**Transverse speed of sound, lattice parameter a, lattice parameter b and Young's modulus of crystals of space group P1 that contain sulfur, a worked exercise**

The table below lists the transverse speed of sound, lattice parameter a, lattice parameter b and Young's modulus of 13 crystals of space group P1 that contain sulfur, all calculated with Stillinger-Weber in LAMMPS 22 Jul 2025.

\begin{tabular}{lrrrr}
\hline
crystal & transverse speed of sound (km/s) & a (Å) & b (Å) & Young's modulus (GPa) \\
\hline
Zn12Te10SeS & 2.11 & 7.3481 & 9.502 & 65.36 \\
Zn3Cd3Te4SeS & 2.13 & 7.4540 & 8.611 & 66.72 \\
Zn4Te2SeS & 2.50 & 8.2790 & 8.279 & 86.76 \\
Zn4Cd6TeSe3S6 & 2.60 & 7.1071 & 8.231 & 88.36 \\
ZnCd4HgSe5S & 2.25 & 8.0568 & 8.431 & 77.22 \\
Zn4Hg5Te6S3 & 1.72 & 7.4289 & 7.430 & 55.52 \\
Zn2CdSe2S & 2.55 & 6.9938 & 6.995 & 86.26 \\
Cd4TeSe2S & 2.29 & 8.2486 & 8.268 & 74.20 \\
Zn3Cd8HgSe10S2 & 2.34 & 8.0134 & 8.377 & 79.73 \\
Zn2Cd3TeSeS3 & 2.52 & 7.1513 & 8.285 & 84.27 \\
Cd4TeSeS2 & 2.40 & 7.3875 & 7.409 & 78.30 \\
Zn3Cd2HgS6 & 2.38 & 6.5027 & 6.888 & 75.72 \\
Zn4TeSe2S & 2.57 & 7.7595 & 7.764 & 88.62 \\
\hline
\end{tabular}

The Young's modulus is highest for Zn4TeSe2S (88.62 GPa) and lowest for Zn4Hg5Te6S3 (55.52 GPa). As a general tendency, where the Young's modulus is higher, the transverse speed of sound is higher too. This does not hold for every pair. Although the Young's modulus of Zn4Te2SeS (86.76 GPa) is higher than that of Zn2CdSe2S (86.26 GPa), the transverse speed of sound of Zn4Te2SeS is lower: 2.50 km/s against 2.55 km/s.